Table of minimum optical phonon frequency, band gap and mean nearest-neighbour distance for crystals of space group Fm-3m

This table contains 6 crystals of space group Fm-3m together with their minimum optical phonon frequency, band gap and mean nearest-neighbour distance, each calculated with optB88-vdW as implemented in VASP.

\begin{tabular}{lrrr}
\hline
crystal & min. optical phonon at Γ (cm⁻¹) & band gap (eV) & mean nearest-neighbour distance (Å) \\
\hline
K3Bi & 59 & 0.338 & 3.70 \\
Li3As & 177 & 1.310 & 2.65 \\
K3Sb & 66 & 0.870 & 3.64 \\
Li3Bi & 153 & 0.557 & 2.90 \\
K3As & 73 & 0.666 & 3.48 \\
Li3Sb & 163 & 0.854 & 2.83 \\
\hline
\end{tabular}

Ranking the crystals by mean nearest-neighbour distance gives the sequence obtained by minimum optical phonon frequency, reversed, without exception. For K3As 3.48 Å, K3Sb 3.64 Å, K3Bi 3.70 Å, the mean nearest-neighbour distance grows with each step down the group of the exchanged element. K3Bi has the largest mean nearest-neighbour distance of all entries, 3.70 Å, while Li3As has the smallest mean nearest-neighbour distance, 2.65 Å.